Computed volume per atom, formation energy, Poisson's ratio and Young's modulus for crystals that contain thallium

The data set covers 11 crystals that contain thallium. For each of them it gives the volume per atom, formation energy, Poisson's ratio and Young's modulus, calculated with PET-OMat-S using UPET 0.3.1.

| crystal | volume per atom (Å³) | formation energy (eV/atom) | Poisson's ratio | Young's modulus (GPa) |
|---|---|---|---|---|
| TlCo3N (Pm-3m) | 11.8 | 0.1411 | 0.317 | 199.3 |
| Ti6AlTlN2 (Fm-3m) | 14.5 | −0.8773 | 0.368 | 117.5 |
| VTlC2 (R3m) | 14.8 | 0.9800 | 0.330 | 115.7 |
| Sc6TlSnB2 (Fm-3m) | 20.4 | −0.4898 | 0.203 | 148.9 |
| ScTlS2 (R-3m) | 23.6 | −1.3819 | 0.265 | 72.5 |
| ScTlAg2S4 (I-4) | 25.4 | −0.6256 | 0.412 | 26.9 |
| GdTl3 (Cu3Au type) | 27.9 | −0.2944 | 0.293 | 56.4 |
| ZnTlAsSe (R3m) | 28.1 | −0.2265 | 0.299 | 53.2 |
| ZnTl2Cl4 (P2_1) | 32.4 | −1.2781 | 0.311 | 9.5 |
| AlGaTl4Sb6 (Pm) | 35.9 | 0.0582 | 0.302 | 41.6 |
| Cs2TlAuI6 (P4/mmm) | 45.7 | −0.8873 | 0.353 | 10.8 |

The highest Young's modulus in the table belongs to TlCo3N, at 199.3 GPa, and the lowest to ZnTl2Cl4, at 9.5 GPa. A higher Young's modulus usually comes with a smaller volume per atom in this table, with some exceptions. For ZnTlAsSe and ScTlAg2S4 the tendency is reversed: Young's modulus 53.2 GPa against 26.9 GPa, volume per atom 28.1 Å³ against 25.4 Å³, so ZnTlAsSe has the higher Young's modulus but the larger volume per atom.